## Crystals of space group Cmmm: volumes per atom

Below are the volumes per atom of 15 crystals of space group Cmmm. They were calculated with VASP, using PBEsol. Unlike the other columns, the mean atomic mass was obtained from the formula alone.

<table>
<tr><th>crystal</th><th>mean atomic mass (u)</th><th>volume per atom (Å³)</th></tr>
<tr><td>ZnCd3Te4</td><td>114</td><td>26.41</td></tr>
<tr><td>Pt4SiGe</td><td>147</td><td>15.86</td></tr>
<tr><td>GaIn3P4</td><td>67</td><td>19.40</td></tr>
<tr><td>TiSeO4</td><td>32</td><td>10.92</td></tr>
<tr><td>Mn4AlGaB4</td><td>36</td><td>8.89</td></tr>
<tr><td>Pt2PbO3</td><td>108</td><td>15.10</td></tr>
<tr><td>SrCaGa8</td><td>69</td><td>20.08</td></tr>
<tr><td>SrHfCu8Ge2</td><td>77</td><td>14.60</td></tr>
<tr><td>ZnCdO2</td><td>52</td><td>14.59</td></tr>
<tr><td>NbCrSe4</td><td>77</td><td>21.37</td></tr>
<tr><td>TiGe3O8</td><td>33</td><td>9.69</td></tr>
<tr><td>Al4CuPt</td><td>61</td><td>16.68</td></tr>
<tr><td>SiPbN2F2</td><td>50</td><td>11.79</td></tr>
<tr><td>VW2MoSi8</td><td>62</td><td>13.17</td></tr>
<tr><td>Y3ZrN4</td><td>52</td><td>13.51</td></tr>
</table>

Crystals with a larger volume per atom mostly had a higher mean atomic mass as well. NbCrSe4 and Pt4SiGe did not follow this tendency. NbCrSe4 had the larger volume per atom of the two (21.37 Å³ against 15.86 Å³), but its mean atomic mass of 77 u was lower than the 147 u of Pt4SiGe.

GaIn3P4 and Pt2PbO3 formed a further exception: GaIn3P4 had the larger volume per atom of the two (19.40 Å³ against 15.10 Å³), yet its mean atomic mass of 67 u was lower than the 108 u of Pt2PbO3. The calculated volume per atom was largest for ZnCd3Te4 (26.41 Å³) and smallest for Mn4AlGaB4 (8.89 Å³).